The following 9 crystals that contain arsenic are listed with their maximum zone-centre phonon frequency without LO shift and minimum optical phonon frequency, as calculated in MACE with MACE-MPA-0. Mean atomic masses are taken from the formulas, not from the calculations.

| crystal | structure | max. phonon at Γ, no LO shift (cm⁻¹) | min. optical phonon at Γ (cm⁻¹) | mean atomic mass (u) |
|---|---|---|---|---|
| SrIn2As2 | P6_3/mmc | 184 | 30.64 | 93.4 |
| Ga3In3As4N2 | Pm | 468 | 46.71 | 73.4 |
| Ga3Sb2As | Imm2 | 227 | 57.32 | 87.9 |
| MgSnAs2 | Ima2 | 293 | -86.37 | 73.2 |
| Al4AsPO3 | P-6m2 | 579 | -321.69 | 29.1 |
| Ca3TiAs2C | P-6m2 | 258 | -36.02 | 47.1 |
| InPt2As | Pmn2_1 | 206 | 47.57 | 145.0 |
| GaInAsP | Pmn2_1 | 335 | 63.43 | 72.6 |
| Al2InAs3 | I-4m2 | 333 | 69.27 | 65.6 |

The highest maximum zone-centre phonon frequency without LO shift belongs to Al4AsPO3, at 579 cm⁻¹. The lowest belongs to SrIn2As2, at 184 cm⁻¹. Maximum zone-centre phonon frequency without LO shift and mean atomic mass tend to move in opposite directions: where maximum zone-centre phonon frequency without LO shift is higher, mean atomic mass is mostly lower. Ga3In3As4N2 and Ca3TiAs2C depart from this. The maximum zone-centre phonon frequency without LO shift of Ga3In3As4N2 is higher (468 cm⁻¹ against 258 cm⁻¹), but its mean atomic mass is higher (73.4 u against 47.1 u).

Where the table gives a negative phonon frequency, that frequency is imaginary, and the structure is not stable in this configuration.